### Surface energy and work function in a set of films with (110) faces that contain tungsten

The following table holds calculated values. It gives the surface energy and work function for 7 films with (110) faces that contain tungsten. The calculations used PBEsol in VASP.

| crystal | crystal structure | film | surface energy (J/m²) | work function (eV) |
|---|---|---|---|---|
| HfW(110) | CsCl type | 9.3 Å | 2.294 | 4.502 |
| AlCoCuW(110) | P4mm | 5.9 Å | 2.593 | 4.666 |
| Nb2WMo2(110) | C2/m | 12.7 Å | 3.174 | 4.249 |
| W3Mo4(110) | C2/m | 4.3 Å | 3.353 | 4.488 |
| NbWGe4(110) | C2/m | 12.4 Å | 1.854 | 4.853 |
| WP2(110) | C2/m | 11.6 Å | 1.584 | 4.955 |
| NiW(110) | P4/mmm | 11.2 Å | 3.066 | 4.468 |

The table shows a tendency. The surface energy mostly falls as the work function grows. AlCoCuW(110) and HfW(110) form an exception. AlCoCuW(110) has the larger work function of the two, with 4.666 eV against 4.502 eV. Its surface energy, however, is higher, with 2.593 J/m² against 2.294 J/m².